Collected here are 8 crystals that contain niobium together with their effective electron mass and band gap, as calculated in GPAW with WC. The calculations use crystal structures that had already been relaxed with another method, r2SCAN. Only the mean atomic mass is not a calculated result. It is obtained from the formula.

```
crystal	structure	electron mass (mₑ)	mean atomic mass (u)	band gap (eV)
Sr2NbBiO6	Amm2	2.776	57	3.3
LaYTaNbO8	P2	2.308	52	3.5
Cs3NbO8	I-42m	1.776	52	2.9
NbVAg2O6	Fm-3m	0.270	46	0.3
K2TaNbO6	Cm	0.544	45	2.1
KBaTiNbO6	F-43m	0.474	41	1.6
BaLiTiNbO6	F-43m	0.472	38	1.7
Na3NbO8	I-42m	2.271	24	2.7
```

On the whole, the effective electron mass is larger where the band gap is larger, although the rule is not strict. Not every pair fits, however. Compared with Sr2NbBiO6, LaYTaNbO8 has the larger band gap, 3.5 eV against 3.3 eV, and still its effective electron mass of 2.308 mₑ is smaller than the 2.776 mₑ of Sr2NbBiO6. Among these crystals, NbVAg2O6 has the smallest effective electron mass, 0.270 mₑ, and Sr2NbBiO6 the largest, 2.776 mₑ.